## Computed effective hole mass and band gap of crystals that contain aluminium

Listed here are 7 crystals that contain aluminium with their effective hole mass and band gap. These are calculated values, obtained with r2SCAN in the unnamed plane-wave code, not measurements. It should be kept in mind that not every crystal listed here is known to be makeable. Some have so far been studied only in calculations.

| crystal | hole mass (mₑ) | band gap (eV) |
|---|---|---|
| AlGaSiO5 (Pc) | 2.44 | 4.7 |
| Al3InSbAs3 (Cm) | 0.21 | 1.2 |
| Al5As4P (Imm2) | 0.29 | 1.8 |
| YAl4GaN6 (C2) | 0.58 | 3.7 |
| NbAlPb2O6 (Amm2) | 0.57 | 2.4 |
| Al7Sb4As3 (Cm) | 0.33 | 1.2 |
| Al4GaAsP4 (R3m) | 0.35 | 1.7 |

A mean band gap of 1.5 eV is found for the 4 crystals that contain arsenic, against 3.6 eV for all other crystals in the table. Broadly, the effective hole mass follows the band gap: a larger band gap mostly goes with a larger effective hole mass. Al5As4P and Al7Sb4As3 show an exception. The band gap is larger for Al5As4P (1.8 eV, against 1.2 eV for Al7Sb4As3), yet the effective hole mass of Al5As4P is smaller: 0.29 mₑ against 0.33 mₑ.